**Crystals of space group Pmm2: calculated minimum optical phonon frequency, formation energy and longitudinal speed of sound**

Here we present minimum optical phonon frequency, formation energy and longitudinal speed of sound for 12 crystals of space group Pmm2, all calculated with PBEsol in VASP.

```
crystal      min. optical phonon at Γ (cm⁻¹)  formation energy (eV/atom)  longitudinal speed of sound (km/s)
ZrHfSeO3                               53.16                       -2.84                                 3.9
NbMoN2                                202.73                       -0.97                                 8.5
ScCuTeS                                85.95                       -0.97                                 4.5
MgPbTeSe                               47.03                       -0.65                                 3.2
Al8As7P                                69.77                       -0.45                                 6.0
Be3CdTe3Se                             52.20                       -0.40                                 4.3
Be2Cd4Te5Se                            24.96                       -0.35                                 3.6
B4SbAsP2                              133.96                       -0.05                                 8.2
ZnAg6Sn                                65.94                       -0.03                                 3.8
Si11Ge                                 92.28                        0.01                                 8.2
Al2GaBSb4                              45.98                        0.13                                 4.6
GaB3SbAs3                              81.98                        0.13                                 6.2
```

- In this set, the minimum optical phonon frequency spans 24.96 cm⁻¹ (Be2Cd4Te5Se) to 202.73 cm⁻¹ (NbMoN2).
- As a general tendency, the longitudinal speed of sound is higher in crystals whose minimum optical phonon frequency is higher.
- An exception appears for ZnAg6Sn and Al2GaBSb4, where ZnAg6Sn has the higher minimum optical phonon frequency (65.94 cm⁻¹ against 45.98 cm⁻¹) but a lower longitudinal speed of sound (3.8 km/s against 4.6 km/s).
- Another counterexample comes from ScCuTeS and Al8As7P. Although ScCuTeS shows the higher minimum optical phonon frequency of the two, at 85.95 cm⁻¹ against 69.77 cm⁻¹, its longitudinal speed of sound is lower, with 4.5 km/s for ScCuTeS and 6.0 km/s for Al8As7P.
- For the 4 crystals that contain selenium, the minimum optical phonon frequency averages 44.34 cm⁻¹. The other crystals average 97.32 cm⁻¹.

These results do not tell us if every crystal listed can be made. Some exist only on paper.